# Table of minimum direct gaps for crystals that contain zinc

The table lists the minimum direct gaps of 16 crystals that contain zinc, calculated with evGW@r2SCAN in VASP. The structures had been relaxed beforehand with r2SCAN. The mean atomic mass was not a calculated result but followed from the formula.

| crystal | mean atomic mass (u) | minimum direct gap (eV) |
|---|---|---|
| ZnSnO3 (R-3) | 46.4 | 4.18 |
| ZnSnP2 (P-4m2) | 61.5 | 1.51 |
| ZnAlAsSe (R3m) | 61.6 | 2.92 |
| HfZnO3 (R-3) | 58.4 | 6.68 |
| MgZnSe2 (R3m) | 61.9 | 3.49 |
| ZnGeO3 (R-3) | 37.2 | 5.70 |
| ZnPbSe2 (Pmn2_1) | 107.6 | 2.45 |
| MgZnS2 (R3m) | 38.5 | 4.53 |
| MgZnO2 (R3m) | 30.4 | 4.36 |
| ZnBeSe2 (Pmn2_1) | 58.1 | 3.64 |
| ZnBeTeSe (Pmm2) | 70.2 | 2.88 |
| ZnSiO3 (R-3) | 28.3 | 7.59 |
| ZnS (P6_3mc) | 48.7 | 3.95 |
| Mg2ZnCdO4 (P3m1) | 36.3 | 2.92 |
| ZnCdSeS (Pmm2) | 72.2 | 2.37 |
| ZnHgSe2 (Pmn2_1) | 106.0 | 0.63 |

- At the top of the range in minimum direct gap stood ZnSiO3 with 7.59 eV, and at the bottom ZnHgSe2 with 0.63 eV.
- On the whole, the minimum direct gap fell as the mean atomic mass rose, though not in every case.
- A counterexample was HfZnO3 compared with Mg2ZnCdO4. Its mean atomic mass of 58.4 u exceeded the 36.3 u of Mg2ZnCdO4, but its minimum direct gap of 6.68 eV was larger than the 2.92 eV of Mg2ZnCdO4.
- A further exception appeared when ZnBeTeSe was compared with ZnSnP2. Despite the higher mean atomic mass of ZnBeTeSe (70.2 u, against 61.5 u for ZnSnP2), the minimum direct gap of ZnBeTeSe came out larger: 2.88 eV for ZnBeTeSe and 1.51 eV for ZnSnP2.